The table lists the maximum gap near the Fermi level, outward shift of the neighbours and defect formation energy of 7 point defects in crystals that contain tellurium, which we calculate with PBEsol in the unnamed plane-wave code.

| crystal | crystal structure | defect | max. gap near the Fermi level (eV) | mean outward shift of neighbours (Å) | defect formation energy (eV) |
|---|---|---|---|---|---|
| Cd5TeSe2S2 | I-4m2 | Cd vacancy (next to 4 S), cell of 29 atoms | 0.9 | 0.0 | 3.72 |
| Zn5Te2S3 | C2 | Te vacancy, cell of 39 atoms | 1.7 | -0.2 | 2.94 |
| WTe2 | – | Te vacancy, sheet, cell of 35 atoms | 1.0 | -0.1 | 2.44 |
| Pb7TeSe5S | R3m | Pb vacancy (site 5 of 7), cell of 41 atoms | 0.4 | 0.1 | 2.13 |
| HgCdTe2 | Cm | Te vacancy (site 5 of 6), cell of 35 atoms | 0.3 | -0.2 | 1.73 |
| MgZnHgTe3 | P3m1 | Hg-on-Zn antisite, cell of 24 atoms | 0.3 | 0.1 | 0.41 |
| Ga2Ag2Te3S | C2 | S-on-Te antisite (site 1 of 2), cell of 32 atoms | 0.4 | -0.2 | -0.30 |

The defect formation energy spans from -0.30 eV for the S-on-Te antisite in Ga2Ag2Te3S to 3.72 eV for the Cd vacancy in Cd5TeSe2S2. The defect formation energy and the maximum gap near the Fermi level tend to move together: where the defect formation energy is higher, the maximum gap near the Fermi level is usually larger too. A comparison of the Te vacancy in HgCdTe2 and the S-on-Te antisite in Ga2Ag2Te3S runs against this tendency. The Te vacancy in HgCdTe2 has the higher defect formation energy of the two (1.73 eV against -0.30 eV), while its maximum gap near the Fermi level (0.3 eV) is smaller than that of the S-on-Te antisite in Ga2Ag2Te3S (0.4 eV). Each defect is neutral, and its energy takes the pure elements as the source and sink of the exchanged atoms.